### Crystals of four elements: maximum atomic spin moment and degree of spin polarisation near the Fermi level

The table lists 8 crystals of four elements together with their maximum atomic spin moment and degree of spin polarisation near the Fermi level, calculated with PBEsol in VASP 6.6.1. Structural relaxation preceded the calculations and was carried out with PBE. Mean atomic masses are included for reference. They are fixed by the formula and are not calculated quantities.

\begin{tabular}{lrrr}
\hline
crystal & mean atomic mass (u) & max. spin moment of an atom (μB) & degree of spin polarisation (\%) \\
\hline
RbYCr2O6 (P4/mmm) & 37.44 & 1.94 & 100.0 \\
MgZn2CuO4 (P-42m) & 35.33 & 0.56 & 100.0 \\
BaCaMn2O6 (P4/mmm) & 38.33 & 2.65 & 99.5 \\
Sr2TiRuO6 (I4/m) & 42.02 & 1.38 & 94.1 \\
Fe3CoNi2P3 (Amm2) & 48.53 & 1.69 & 78.0 \\
ZnCoPdPt (Pmm2) & 106.45 & 1.95 & 72.5 \\
Mn3CoNi2P3 (Amm2) & 48.23 & 2.61 & 61.1 \\
ZrRuPb2O6 (P4/mmm) & 70.27 & 1.31 & 34.7 \\
\hline
\end{tabular}

A higher degree of spin polarisation near the Fermi level goes, as a rule, with a lower mean atomic mass. The tendency does not hold for Fe3CoNi2P3 and Mn3CoNi2P3. With a degree of spin polarisation near the Fermi level of 78.0 %, Fe3CoNi2P3 exceeds Mn3CoNi2P3 (61.1 %), but the mean atomic mass of Fe3CoNi2P3, 48.53 u, is higher than that of Mn3CoNi2P3, 48.23 u.